Below are calculated values of the shear modulus and elastic constant C33 for 8 crystals of space group P4/nmm that contain antimony. The method is PET-OMAD-S, and the program is UPET 0.3.1.

```
crystal	shear modulus (GPa)	C33 (GPa)
CsCdSb	11.5	25.0
NaCdSb	12.2	46.1
KCdSb	12.8	34.4
KZnSb	14.2	33.6
LiBeSb	21.7	61.9
CaZnSbF	22.5	61.0
YAgSb2	34.9	80.8
Cu2Sb	35.2	167.1
```

The shear modulus ranges from 11.5 GPa for CsCdSb to 35.2 GPa for Cu2Sb. The table shows a link between the two properties. A higher shear modulus mostly comes with a higher elastic constant C33.

KZnSb and NaCdSb go against this tendency. The shear modulus of KZnSb is higher, 14.2 GPa against 12.2 GPa. Yet its elastic constant C33 is lower, 33.6 GPa against 46.1 GPa. YAgSb2 and Cu2Sb are close in shear modulus (34.9 GPa, 35.2 GPa). They differ clearly in elastic constant C33 (80.8 GPa, 167.1 GPa).